### Table of sheets that contain oxygen with ionisation energy and mean nearest-neighbour distance

The numbers below are calculated, not measured: ionisation energy and mean nearest-neighbour distance for 13 sheets that contain oxygen, obtained with r2SCAN in VASP 6.6.1.

| crystal | form | ionisation energy (eV) | mean nearest-neighbour distance (Å) |
|---|---|---|---|
| CdPO3 | single layer | 7.837 | 1.7088 |
| BiClO | single layer | 7.749 | 2.5656 |
| CuMoTeO6 | single layer | 7.740 | 1.8493 |
| Bi2BrClO2 | single layer | 7.624 | 2.5914 |
| FeClO | single layer | 7.231 | 2.1180 |
| SbBrO | single layer | 7.001 | 2.5407 |
| Ge3Sb2O9 | single layer | 6.683 | 1.7746 |
| HfGeO3 | single layer | 6.111 | 2.0054 |
| NbSn2BiO6 | single layer | 5.822 | 2.0678 |
| Sb2S2O | single layer | 5.596 | 2.2745 |
| VBrO | single layer | 5.549 | 2.1545 |
| Bi2S2O | single layer | 5.512 | 2.3799 |
| Tl2O | parallel, Tl over O | 4.969 | 2.5408 |

In this set, CdPO3 has the highest ionisation energy, 7.837 eV, and Tl2O the lowest, 4.969 eV. There is no clear trend linking ionisation energy and mean nearest-neighbour distance among the entries here. If you take the 3 entries that contain chlorine, their ionisation energy averages 7.535 eV. For the others the average is 6.282 eV. Compare BiClO and CuMoTeO6. Their ionisation energy is almost equal, 7.749 eV and 7.740 eV, while the mean nearest-neighbour distance is 2.5656 Å for BiClO and 1.8493 Å for CuMoTeO6.